The table lists the maximum zone-centre phonon frequency without LO shift and density of 8 crystals that contain indium, calculated with PET-MAD-S 1.6 in UPET.

```
crystal         structure  max. phonon at Γ, no LO shift (cm⁻¹)  density (g/cm³)
InAu2Sb3             Imm2                                   172            8.626
AlGa2In3Sb6            Cm                                   305            5.372
In2S3                C2/m                                   361            4.545
Sc4Al2InN7           I4mm                                   793            4.938
Ti4InSnC2           P-6m2                                   592            6.219
InAuPd       half-Heusler                                   155           11.151
GaIn4Sb3As2          Imm2                                   230            5.613
LiIn2Cu             F-43m                                   257            6.793
```

As a rule, a higher density goes with a lower maximum zone-centre phonon frequency without LO shift in this table. One exception: Ti4InSnC2 has a higher density than AlGa2In3Sb6 (6.219 g/cm³ against 5.372 g/cm³), while its maximum zone-centre phonon frequency without LO shift is higher (592 cm⁻¹ against 305 cm⁻¹). The density ranges from 4.545 g/cm³ for In2S3 to 11.151 g/cm³ for InAuPd. That a crystal appears here does not mean it can be made. Some exist only on paper, and these calculations do not decide the question.